Calculated values of the magnetocrystalline anisotropy energy, maximum atomic spin moment and orbital moment of the most magnetic element for 9 crystals of three elements are collected in the table. The calculations used LDA in GPAW. Structures were not relaxed with the method used here but earlier, with PBEsol. One column is not a calculated result: the mean atomic mass, which is fixed by the formula.

```
crystal    structure  magnetic anisotropy, positive for an easy axis (meV/atom)  max. spin moment of an atom (μB)  orbital moment of the most magnetic element (μB)  mean atomic mass (u)
FeNiPd2       P4/mmm                                                     -0.052                             3.009                                              0.10                    82
SrMnF6          R-3m                                                     -0.012                             2.652                                             -0.01                    32
Mn3FeIr12      Im-3m                                                      0.000                             2.080                                              0.14                   158
KMnSb         P4/nmm                                                      0.153                             3.520                                              0.06                    72
MnAlCo2      Heusler                                                      0.000                             2.467                                              0.03                    50
CaMn2Sb2       P-3m1                                                     -0.188                             2.662                                              0.06                    79
RbMnSb        P4/nmm                                                      0.165                             3.564                                              0.05                    87
Co2PdPt         Pmmm                                                      0.411                             1.786                                              0.09                   105
BaMnF6          R-3m                                                     -0.012                             2.652                                             -0.01                    38
```

In most cases, a crystal with a higher mean atomic mass also has a higher orbital moment of the most magnetic element. RbMnSb goes against this tendency. Its mean atomic mass is higher than that of KMnSb (87 u against 72 u), yet its orbital moment of the most magnetic element, 0.05 μB, is lower than the 0.06 μB of KMnSb.